In this example, 14 crystals of space group C2/c that contain oxygen are compared. Their maximum atomic spin moment and formation energy were calculated with PBE+U, using VASP 6.6.1.

| crystal | max. spin moment of an atom (μB) | formation energy (eV/atom) |
|---|---|---|
| NaV2CuO6 | 0.0 | -2.11 |
| CoNiBi2O6 | 1.8 | -1.39 |
| Na3NiP2O8 | 1.8 | -2.34 |
| Nb2NiHg2O8 | 1.8 | -1.95 |
| VAgW2O8 | 1.9 | -2.02 |
| VTlGe2O6 | 1.9 | -2.01 |
| MgVCrO5 | 2.0 | -2.32 |
| Ca3MgCrO6 | 2.0 | -2.95 |
| Rb3NiGe2O7 | 2.1 | -1.88 |
| Mg2Ta2VO8 | 2.7 | -3.13 |
| MgCoGe2O6 | 2.7 | -2.18 |
| CoBiO2F2 | 3.1 | -1.94 |
| Li4Fe2Cu2O7 | 4.3 | -1.69 |
| MnCdSi2O6 | 4.6 | -2.64 |

From these values, no clear connection between maximum atomic spin moment and formation energy can be drawn. When the mean maximum atomic spin moment is taken separately, 1.7 μB is obtained for the 5 crystals that contain vanadium and 2.7 μB for the others. The smallest maximum atomic spin moment in this set, 0.0 μB, belongs to NaV2CuO6, and the largest maximum atomic spin moment, 4.6 μB, belongs to MnCdSi2O6.